# Calculated band gaps, crystals that contain carbon

Below: band gaps for 12 crystals that contain carbon, as calculated with r2SCAN+D3(BJ) in GPAW. Mean atomic masses were taken from the formulas, not from the calculations.

| crystal | band gap (eV) | mean atomic mass (u) |
|---|---|---|
| Te2C (Pbcn) | 1.00 | 89.07 |
| YCI (C2/m) | 0.00 | 75.94 |
| Sn2CS2 (I4/mmm) | 0.00 | 62.71 |
| Zr2CS2 (I4/mmm) | 0.00 | 51.72 |
| GeC (NiAs type) | 0.00 | 42.32 |
| SiGe3C4 (P-43m) | 2.04 | 36.75 |
| SiC (WC type) | 0.00 | 20.05 |
| SnH9C3Br (P2_1/m) | 4.91 | 17.41 |
| CuH4C5SN3 (P2_1) | 1.48 | 14.41 |
| H5C7 (P2_1) | 2.99 | 7.43 |
| H25C23NO4 (P-1) | 1.99 | 7.16 |
| HC (Pbca) | 4.66 | 6.51 |

In most cases, a crystal with a higher mean atomic mass showed a smaller band gap. Against this tendency, the band gap of Te2C (1.00 eV) was larger than that of Zr2CS2 (0.00 eV), even though Te2C had the higher mean atomic mass (89.07 u against 51.72 u). The mean band gap was 3.21 eV among the 5 crystals that contain hydrogen and 0.43 eV among the rest.